Here we look at 11 films with (001) faces. Their surface energy and work function were calculated in VASP 6.6.1 with r2SCAN, and the table below shows the results.

```
crystal,crystal structure,film,surface energy (J/m²),work function (eV)
RuS2(001),Pnnm,3.6 Å,1.06,5.471
PtGe(001),Pnma,9.1 Å,1.22,4.782
PdSe2(001),Pa-3,9.4 Å,0.26,4.959
Yb(001),fcc,21.5 Å,0.50,2.597
HfPdSi(001),Pnma,3.8 Å,2.35,3.559
Pt(001),fcc,7.8 Å,2.04,5.704
Mo(001),bcc,9.4 Å,3.44,3.759
ZrAg(001),P4/nmm,6.5 Å,2.61,3.906
Sr(001),bcc,16.3 Å,0.38,2.518
Ga2Cu(001),P4/mmm,17.3 Å,1.11,4.800
ReTeS(001),F-43m,5.0 Å,0.59,4.852
```

Knowing the surface energy of a crystal here tells you little about its work function, since the two show no clear connection. The work function ranges from 2.518 eV for Sr(001) up to 5.704 eV for Pt(001).